For 10 single layers, the table gives the band gap, electron affinity and ionisation energy as obtained from PBEsol calculations carried out with GPAW. These calculations start from structures relaxed with r2SCAN, not with the method used for the properties themselves.

```
crystal     band gap (eV)  electron affinity (eV)  ionisation energy (eV)
Al3TeSeS            1.731                    3.72                     5.5
W2MoTe4Se2          1.109                    3.74                     4.8
W2MoS6              1.573                    4.22                     5.8
Pt2SnSe4S2          1.698                    4.26                     6.0
BiSbTe3             0.779                    4.29                     5.1
BiSbSe3             0.618                    4.85                     5.5
BiSbS3              0.803                    5.02                     5.8
Zr4SeS7             0.894                    5.42                     6.3
Zr3PtSeS7           0.628                    5.55                     6.2
MnSb2F12            1.864                    5.84                     7.7
```

As a rule, though not always, a crystal with a larger electron affinity also has a higher ionisation energy. BiSbTe3 and W2MoS6 show that the rule can fail. The electron affinity is larger for BiSbTe3 (4.29 eV) than for W2MoS6 (4.22 eV), whereas the ionisation energy is lower for BiSbTe3 (5.1 eV) than for W2MoS6 (5.8 eV). If we separate the 3 crystals that contain tellurium from the others, their mean electron affinity is 3.92 eV against 5.02 eV. The largest electron affinity in the table belongs to MnSb2F12 (5.84 eV), the smallest to Al3TeSeS (3.72 eV).